# Table of Young's modulus, refractive index and longitudinal speed of sound for crystals that contain bromine

The table below lists the calculated Young's modulus, refractive index and longitudinal speed of sound of 6 crystals that contain bromine, obtained with r2SCAN in the unnamed code.

| crystal | Young's modulus (GPa) | long-wavelength refractive index | longitudinal speed of sound (km/s) |
|---|---|---|---|
| AgBr (rock salt) | 28 | 2.29 | 3.024 |
| Au2BrCl (I4_1md) | 6 | 2.19 | 1.575 |
| AgBr (zinc blende) | 7 | 2.00 | 2.626 |
| Ag4Br3Cl (P-43m) | 6 | 1.97 | 2.672 |
| Ba4I2BrClF4 (I4mm) | 39 | 1.77 | 3.152 |
| K4IBr2Cl (I4/mmm) | 24 | 1.66 | 3.163 |

The refractive index ranges from 1.66 for K4IBr2Cl up to 2.29 for AgBr (rock salt). If the rows are compared pairwise, the one with the higher longitudinal speed of sound usually has the lower refractive index. Compare AgBr (rock salt) with AgBr (zinc blende). With 3.024 km/s against 2.626 km/s, AgBr (rock salt) has the higher longitudinal speed of sound, and still its refractive index is higher: 2.29 against 2.00. Averaged over the 3 crystals that contain silver, the refractive index comes to 2.09, compared with 1.87 for the rest.